Calculated mean nearest-neighbour distance and formation energy of crystals of space group P4/mmm

The calculations used PBE as implemented in SIESTA 5.4.2. They were carried out for 11 crystals of space group P4/mmm. The table gives the resulting mean nearest-neighbour distance and formation energy.

| crystal | mean nearest-neighbour distance (Å) | formation energy (eV/atom) |
|---|---|---|
| CaCd2PbO4 | 2.3231 | -1.32 |
| Mg2ZrSnO6 | 2.2058 | -1.99 |
| Ni3PtMo4 | 2.6453 | -0.06 |
| La2Y2Bi3Sb | 3.2313 | -1.02 |
| KYTi2O6 | 2.0951 | -3.17 |
| HfTiPb2O6 | 2.1643 | -2.47 |
| Al3Pt | 2.7337 | -0.47 |
| Sr2NbRuO6 | 2.1591 | -2.51 |
| BaSrHf2O6 | 2.2514 | -3.53 |
| Hf2MnNi | 2.7342 | -0.32 |
| Sr4TiNb2PbO12 | 2.1569 | -2.70 |

Crystals with a higher formation energy mostly have a larger mean nearest-neighbour distance as well. Ni3PtMo4 and La2Y2Bi3Sb go against this tendency. Ni3PtMo4 has the higher formation energy, -0.06 eV/atom against -1.02 eV/atom. Yet its mean nearest-neighbour distance is smaller, 2.6453 Å against 3.2313 Å. Sr2NbRuO6 and BaSrHf2O6 likewise contradict the tendency. Of the two, Sr2NbRuO6 has the higher formation energy (-2.51 eV/atom versus -3.53 eV/atom). The mean nearest-neighbour distance of Sr2NbRuO6 (2.1591 Å) is still smaller than that of BaSrHf2O6 (2.2514 Å). Sorted by mean nearest-neighbour distance, the table starts with KYTi2O6 at 2.0951 Å. It ends with La2Y2Bi3Sb at 3.2313 Å.